## Crystals of the Cu3Au type and their calculated maximum zone-centre phonon frequency without LO shift, elastic constant C11, lattice parameter a and minimum optical phonon frequency

We calculate the maximum zone-centre phonon frequency without LO shift, elastic constant C11, lattice parameter a and minimum optical phonon frequency of 14 crystals of the Cu3Au type with SevenNet-0, using SevenNet 0.13.0, and collect the values in the table below.

```
crystal  max. phonon at Γ, no LO shift (cm⁻¹)  C11 (GPa)  a (Å)  min. optical phonon at Γ (cm⁻¹)
MnNi3                                  272.00        240   3.56                            191.3
Li3In                                  320.43         27   4.21                            188.6
TiAl3                                  254.89        121   3.98                            177.2
Ni3Cu                                  261.63        231   3.53                            176.2
NiPd3                                  196.51        226   3.86                            123.0
VAg3                                   215.54        132   4.10                            115.1
Mg3In                                  206.04         51   4.50                            101.9
ZrZn3                                  189.90        139   4.07                             93.0
InPt3                                  142.79        231   4.05                             64.9
ThPt3                                  127.25        227   4.24                             53.7
ThPb3                                   73.03         66   4.93                             44.3
TaHg3                                  122.24        124   4.36                             40.8
InCd3                                   71.15         35   4.61                             13.1
Fe3Pd                                  222.75        167   3.73                            -39.8
```

In most cases, a crystal with a higher elastic constant C11 has a smaller lattice parameter a. ThPt3 and TiAl3 go against this tendency: ThPt3 has the higher elastic constant C11 (227 GPa against 121 GPa), yet its lattice parameter a is larger (4.24 Å against 3.98 Å). The same happens for InPt3 and Fe3Pd. Here InPt3 has the higher elastic constant C11 of the two, 231 GPa against 167 GPa for Fe3Pd, and yet its lattice parameter a is larger, at 4.05 Å compared with 3.73 Å. Of the crystals in the table, 3 contain nickel. Their mean elastic constant C11 is 232 GPa, that of the others 120 GPa. MnNi3 has the highest elastic constant C11 in the table, 240 GPa, and Li3In has the lowest, 27 GPa. The elastic constant C11 hardly separates Ni3Cu (231 GPa) from ThPt3 (227 GPa), yet their lattice parameter a does: 3.53 Å against 4.24 Å. Whenever the table shows a negative phonon frequency, the value corresponds to an imaginary frequency and signals that this form of the structure is not stable.